Here are the calculated density, shear modulus and volume per atom for 6 crystals of two elements, obtained with LDA+U in VASP.

```
crystal,structure,density (g/cm³),shear modulus (GPa),volume per atom (Å³)
CdO,rock salt,8.4,51,12.618
CdS,wurtzite,5.0,18,24.099
TiO2,fluorite,4.8,106,9.181
TiO2,P4_2/mnm,4.2,114,10.502
TiO2,I4_1/amd,3.9,67,11.435
MgO,rock salt,3.7,136,9.008
```

The shear modulus ranges from 18 GPa for CdS to 136 GPa for MgO. There is a tendency for the volume per atom to be smaller in crystals whose shear modulus is higher. Not every pair follows the tendency. TiO2 (P4_2/mnm) has a higher shear modulus than TiO2 (fluorite) (114 GPa against 106 GPa), yet its volume per atom of 10.502 Å³ is larger than the 9.181 Å³ of TiO2 (fluorite).